Here, 13 crystals of four elements are listed with their volume per atom, density of states near the Fermi level and density. Each value was computed with rSCAN in GPAW.

```
crystal,volume per atom (Å³),DOS within 0.2 eV of the Fermi level (states/eV per atom),density (g/cm³)
Mg2Cu2AsP (P-6m2),16.27,0.1,4.8
Ti5NiSi2B (Amm2),13.71,0.8,4.9
NaTi2SbC (P4/mmm),16.36,0.8,5.1
ScFe2RuO6 (R3),10.61,0.4,5.5
Ba2Cu2AsP (P-6m2),24.42,0.1,5.8
CsYNi4As4 (C2/m),20.75,0.6,6.1
CsLaNi4As4 (C2/m),19.65,0.7,6.8
Cd2Cu2AsP (P-6m2),17.71,0.3,7.2
Ba2TaRuO6 (P4/mmm),13.43,0.2,8.1
TiAlWMo (P4mm),15.69,0.5,9.4
Ni2PdPtSi2 (P3m1),13.40,0.4,9.8
TiTaAlW (P4mm),16.42,0.5,11.1
Ni2AuPtSi2 (P3m1),14.04,0.4,11.1
```

In this table, the density of states near the Fermi level and the density are not clearly related. The mean density of states near the Fermi level differs between two groups. It is 0.2 states/eV per atom for the 3 crystals that contain phosphorus. It is 0.5 states/eV per atom for the others.